Below are mean nearest-neighbour distance and density of 10 crystals of space group P-6m2 that contain oxygen, calculated with PBEsol using VASP. The mean atomic mass is not a calculated result. It follows from the formula. Whether each of these crystals can be made is not settled by such calculations, and some of them exist only on paper.

| crystal | mean nearest-neighbour distance (Å) | density (g/cm³) | mean atomic mass (u) |
|---|---|---|---|
| MgIn2GeO6 | 1.960 | 5.9 | 42.26 |
| BaSrZr2O6 | 2.255 | 5.2 | 50.34 |
| In4SeSO4 | 2.315 | 6.9 | 63.43 |
| Sc2CrN2O2 | 2.018 | 4.4 | 28.85 |
| Li2NbAgO4 | 1.992 | 4.5 | 34.83 |
| LuSc2AlO6 | 2.007 | 5.4 | 38.79 |
| Zr2SO | 2.434 | 6.6 | 57.63 |
| CsAl2AgO4 | 2.071 | 5.7 | 44.84 |
| LaLuO3 | 2.289 | 6.1 | 72.38 |
| Ag2SiPbO4 | 2.012 | 7.1 | 64.38 |

Crystals with a higher density mostly have a higher mean atomic mass as well. Compare MgIn2GeO6 with BaSrZr2O6. MgIn2GeO6 has the higher density, 5.9 g/cm³ against 5.2 g/cm³, and still its mean atomic mass of 42.26 u is lower than the 50.34 u of BaSrZr2O6. The lower density of BaSrZr2O6 comes entirely from the space its atoms occupy. Its volume per atom is 16.01 Å³, compared with 11.85 Å³ for MgIn2GeO6, and this more than offsets its heavier atoms. The density is highest for Ag2SiPbO4 and lowest for Sc2CrN2O2, at 7.1 g/cm³ and 4.4 g/cm³ respectively.